The table lists the formation energy, lattice parameter a, band gap and net spin moment per atom of 8 crystals with the spinel structure. All values were calculated with PBE in Quantum ESPRESSO 7.5.

| crystal | formation energy (eV/atom) | a (Å) | band gap (eV) | net moment per atom (μB) |
|---|---|---|---|---|
| GeFe2O4 | -1.26 | 8.446 | 0.000 | 1.14 |
| HfFe2O4 | -1.88 | 8.749 | 0.000 | 1.14 |
| AlCo2O4 | -1.53 | 8.241 | 0.000 | 1.00 |
| Cr2CuSe4 | -0.48 | 10.398 | 0.000 | 0.74 |
| ZnNi2O4 | -0.96 | 8.279 | 0.000 | 0.29 |
| Co2CuO4 | -0.96 | 8.117 | 0.000 | 0.14 |
| CrGa2O4 | -1.57 | 8.540 | 0.000 | 0.00 |
| MnGa2O4 | -1.73 | 8.536 | 0.892 | 0.00 |

The lattice parameter a is largest for Cr2CuSe4, with 10.398 Å. It is smallest for Co2CuO4, with 8.117 Å. Knowing the formation energy of a crystal here says little about its lattice parameter a.

As is usual for PBE, the calculated band gaps are likely smaller than measured ones.